I computed the longitudinal speed of sound and elastic constant C12 for 20 crystals of two elements with EAM, using LAMMPS 22 Jul 2025, and collect the results in the following table.

```
crystal             longitudinal speed of sound (km/s)  C12 (GPa)
Ni8W (I4/mmm)                                    5.218      82.44
CoPd3 (Cu3Au type)                               5.051     179.63
AlCo (CsCl type)                                 6.772     104.59
CoPt (WC type)                                   4.398     225.51
FeCo3 (Cu3Au type)                               5.157     148.97
Ag3Au2 (R-3m)                                    3.428     106.03
Co3Pd (Cu3Au type)                               5.134     154.10
Fe7W (Im-3m)                                     5.776     167.36
TiCu (P3m1)                                      4.882      94.38
CoPt (P4/mmm)                                    4.457     165.93
Ag3Au (P4/mmm)                                   3.471      69.35
Co5Pd (R32)                                      5.267     163.29
Al5Ni (P4/mmm)                                   6.001      56.59
Al3Ag (I4/mmm)                                   5.300      83.76
Ag3Pt (Cu3Au type)                               3.849     124.47
Ta3Mo5 (Im-3m)                                   5.317     176.71
Ni5Pd (P-3m1)                                    4.967     133.72
Fe2Pd (P-6m2)                                    4.566     135.81
Al7Ag (R-3m)                                     5.694      66.74
CuAg (WC type)                                   4.064     100.92
```

I find the highest elastic constant C12 for CoPt (WC type) (225.51 GPa) and the lowest for Al5Ni (56.59 GPa). I looked for a connection between the longitudinal speed of sound and the elastic constant C12 but see none that is clear. For Ni8W the longitudinal speed of sound is 5.218 km/s, for Co3Pd it is 5.134 km/s, nearly the same value. The elastic constant C12, in contrast, is 82.44 GPa for Ni8W and 154.10 GPa for Co3Pd. Split into two groups, the table gives a mean elastic constant C12 of 77.92 GPa for the 4 crystals that contain aluminium and 139.29 GPa for all others.